Calculated net spin moment per atom and mean nearest-neighbour distance of crystals of three elements

The table below holds 16 crystals of three elements. Its columns give the net spin moment per atom and mean nearest-neighbour distance. The values come from calculations with PBE in the unnamed plane-wave code. The column for mean atomic mass comes from the chemical formula alone.

```
crystal   structure  net moment per atom (μB)  mean atomic mass (u)  mean nearest-neighbour distance (Å)
MnFeCo         I4mm                      0.00                 56.57                                 2.44
TiMoN2        P-3m1                      0.09                 42.96                                 2.15
CePd2P2      I4/mmm                      0.10                 82.98                                 2.52
NiCu2Se3      P-6m2                      0.10                 70.45                                 2.36
Al2CoNi      P4/mmm                      0.13                 42.90                                 2.48
Mn2AlB2        Cmmm                      0.15                 31.70                                 2.01
TiTaO4       I4_1md                      0.17                 48.80                                 2.00
TiFeB2       Pmn2_1                      0.33                 31.33                                 2.00
VPO4           Cmcm                      0.33                 24.32                                 1.62
PrPd2Sb2     I4/mmm                      0.47                119.45                                 2.83
NbCo4Mo       F-43m                      0.50                 70.76                                 2.49
Cr3WO8           Pm                      0.62                 38.98                                 1.90
MnPd2Sb       Pm-3m                      1.08                 97.38                                 2.74
MnFe2Co        Imm2                      2.03                 56.39                                 2.45
Fe3Co2Pt       P2/m                      2.06                 80.08                                 2.48
Fe4Co3Ni     I4/mmm                      2.14                 57.36                                 2.46
```

For these crystals, the mean atomic mass and the net spin moment per atom appear unrelated. The largest net spin moment per atom in the table is that of Fe4Co3Ni. The smallest is that of MnFeCo.